Calculated distance to the site's neighbours and density of states near the Fermi level for point defects in crystals that contain silicon

For 17 point defects in crystals that contain silicon, distance to the site's neighbours and density of states near the Fermi level were calculated with PBE using VASP 6.6.1. The results are tabulated below.

```
crystal,crystal structure,defect,mean distance to neighbours (Å),DOS within 0.4 eV of the Fermi level (states/eV per atom)
MoSiC2,R3m,25% Ta,2.11,0.417
NiPdSi2,P2_1/m,"Au-doped, cell of 32 atoms",2.69,0.337
Ca3LaSi8,P-4m2,6.25% Al,2.43,0.316
Co3NiSi8,Pm-3m,"In-doped, cell of 24 atoms",2.47,0.316
TaSiC2,P3m1,11.1% V,1.96,0.302
Zr3HfSi8,C222,11.1% W,2.93,0.298
PdPtSi2,Pmc2_1,"6.25% Sn, +2.4% biaxial strain in the (010) plane",2.79,0.273
HfTiSi4,Amm2,5% Al,2.68,0.272
PdSi,Pnma,12.5% Ga,2.65,0.268
PdPt2IrSi4,Pm,6.25% Al,2.63,0.237
CoNi3Si8,Pm-3m,"Ga-doped, cell of 24 atoms",2.40,0.211
Si3C,P-4m2,4.17% Al,2.38,0.207
WSi2,I4/mmm,10% As,2.68,0.206
SrAl2Si2,P-3m1,"Cd-doped, cell of 30 atoms",2.68,0.177
Si2GeSnC2,I-4m2,"Bi-doped, cell of 30 atoms",2.31,0.176
Si5Ge3SnC3,P3m1,20% Al,1.99,0.162
W2MoSi6,Immm,8.33% Ge,2.66,0.145
```

No clear link between the density of states near the Fermi level and the distance to the site's neighbours appears here. For TaSiC2 with 11.1% V and Zr3HfSi8 with 11.1% W, the density of states near the Fermi level is nearly equal (0.302 states/eV per atom, 0.298 states/eV per atom), whereas the distance to the site's neighbours is clearly not (1.96 Å, 2.93 Å).

The distance to the site's neighbours is largest for Zr3HfSi8 with 11.1% W, at 2.93 Å, and smallest for TaSiC2 with 11.1% V, at 1.96 Å. Separating the 5 crystals that contain carbon gives a mean distance to the site's neighbours of 2.15 Å for them and 2.64 Å for the rest.